We begin with a table of 11 crystals of two elements and their formation energy, density, Poisson's ratio and Fermi velocity. The values come from calculations with LDA, carried out in SIESTA 5.4.2.

| crystal | structure | formation energy (eV/atom) | density (g/cm³) | Poisson's ratio | mean Fermi velocity (×10⁵ m/s) |
|---|---|---|---|---|---|
| TiZn3 | Cu3Au type | −0.2166 | 7.497 | 0.300 | 3.7 |
| TaS2 | R3m | −1.3002 | 7.546 | 0.254 | 2.9 |
| GaAu3 | Cu3Au type | −0.0635 | 16.609 | 0.450 | 9.4 |
| In2Cd | antifluorite | 0.0632 | 7.411 | 0.446 | 13.5 |
| ZnAu3 | Cu3Au type | −0.1378 | 17.057 | 0.425 | 10.2 |
| Nb3W | P2/m | −0.0295 | 11.521 | 0.406 | 5.0 |
| PtW3 | Cu3Au type | −0.0415 | 20.477 | 0.322 | 6.5 |
| YSe | rock salt | −1.9525 | 6.149 | 0.322 | 8.9 |
| ZnIr | CsCl type | −0.1788 | 16.331 | 0.326 | 4.8 |
| Sc3Hf | P-6m2 | 0.0118 | 5.960 | 0.274 | 2.2 |
| Ni3Sn | Cu3Au type | −0.1752 | 10.063 | 0.305 | 1.5 |

The Poisson's ratio of GaAu3, 0.450, is the highest in the table, while that of TaS2, 0.254, is the lowest. There is a tendency in the table for the Poisson's ratio to be higher where the Fermi velocity is higher. TaS2 and Ni3Sn are one example that goes against this tendency. TaS2 has the higher Fermi velocity (2.9 ×10⁵ m/s against 1.5 ×10⁵ m/s), but its Poisson's ratio is lower: 0.254 against 0.305.